The following table contains calculated values of effective hole mass and minimum direct gap for 10 crystals that contain fluorine. The calculations were carried out in GPAW with r2SCAN+D3(BJ). The mean atomic mass in the table is not a result of the calculations. It follows directly from the formula.

\begin{tabular}{lrrrr}
\hline
crystal & structure & mean atomic mass (u) & hole mass (mₑ) & minimum direct gap (eV) \\
\hline
CaF2 & fluorite & 26 & 1.96 & 8.33 \\
SrF2 & fluorite & 42 & 2.39 & 7.78 \\
K2CdBr2F2 & P4/mmm & 55 & 0.95 & 4.09 \\
PHF2 & P2\_12\_12\_1 & 17 & 1.15 & 3.41 \\
K2CdI2F2 & P4/mmm & 69 & 0.82 & 3.26 \\
BrF3 & Cmc2\_1 & 34 & 1.89 & 2.89 \\
BaCuSeF & P4/nmm & 75 & 0.81 & 1.73 \\
MgAg2F12 & P-4m2 & 31 & 4.25 & 1.13 \\
Na4SrTe2F2 & P4/mmm & 53 & 1.01 & 1.07 \\
MgCu2F12 & P-4m2 & 25 & 1.93 & 0.56 \\
\hline
\end{tabular}

Of all crystals in the table, MgAg2F12 has the largest effective hole mass, 4.25 mₑ, while BaCuSeF has the smallest effective hole mass, 0.81 mₑ. When the crystals are compared in pairs, the one with the higher mean atomic mass usually has the smaller effective hole mass. Not all crystals follow the trend, as SrF2 and PHF2 show. The mean atomic mass is higher for SrF2 (42 u versus 17 u), but the effective hole mass of SrF2, 2.39 mₑ, is larger than that of PHF2, 1.15 mₑ.